The table below lists the minimum direct gap, surface energy, electron affinity and ionisation energy of 15 films that contain magnesium, all calculated with PBE in VASP 6.6.1.

| crystal | crystal structure | film | minimum direct gap (eV) | surface energy (J/m²) | electron affinity (eV) | ionisation energy (eV) |
|---|---|---|---|---|---|---|
| MgZnO2(010) | C2/m | 7.6 Å | 0.8 | 1.74 | 4.049 | 4.82 |
| MgZnCdO3(11-20) | P3m1 | 7.9 Å | 0.9 | 1.27 | 4.249 | 5.15 |
| MgWO4(010) | P2/c | 17.3 Å | 3.5 | 0.47 | 3.536 | 6.95 |
| Mg5ZnO6(10-10) | P31m | 14.9 Å | 2.7 | 1.34 | 2.806 | 5.54 |
| MgCd3Te2Se2(11-20) | P3m1 | 4.5 Å | 2.3 | 0.18 | 3.449 | 5.79 |
| Mg2Ge(111) | antifluorite | 3.7 Å | 0.6 | 0.62 | 2.921 | 3.53 |
| KMgAs(100) | P4/nmm | 4.6 Å | 1.1 | 0.40 | 1.671 | 2.72 |
| MgBe2Pb2S5(100) | C2/m | 19.3 Å | 1.1 | 0.09 | 4.837 | 5.34 |
| MgZnTe2(110) | Pmc2_1 | 7.8 Å | 2.1 | 0.23 | 3.444 | 5.54 |
| Mg2SeS(11-20) | R3m | 8.3 Å | 3.0 | 0.48 | 3.338 | 6.25 |
| MgZnSe2(10-10) | P6_3mc | 3.6 Å | 2.4 | 0.28 | 3.515 | 5.96 |
| MgHg4S5(11-20) | R3m | 6.3 Å | 1.2 | 0.26 | 4.536 | 5.70 |
| MgSiSb2(010) | Pna2_1 | 9.0 Å | 1.0 | 0.38 | 4.095 | 4.91 |
| MgTiCu2O4(010) | C2/m | 6.1 Å | 1.6 | 0.71 | 3.256 | 4.82 |
| Mg4Te3Se(11-20) | P3m1 | 11.3 Å | 2.5 | 0.28 | 3.364 | 5.84 |

Minimum direct gap and ionisation energy tend to move together here. The crystals with a larger minimum direct gap mostly show a higher ionisation energy. Mg5ZnO6(10-10) and MgCd3Te2Se2(11-20) go against this. Mg5ZnO6(10-10) has the larger minimum direct gap of the two (2.7 eV against 2.3 eV), yet its ionisation energy is lower: 5.54 eV against 5.79 eV. The 4 crystals that contain selenium have a mean minimum direct gap of 2.5 eV, the others one of 1.5 eV. The minimum direct gap runs from 0.6 eV for Mg2Ge(111) up to 3.5 eV for MgWO4(010).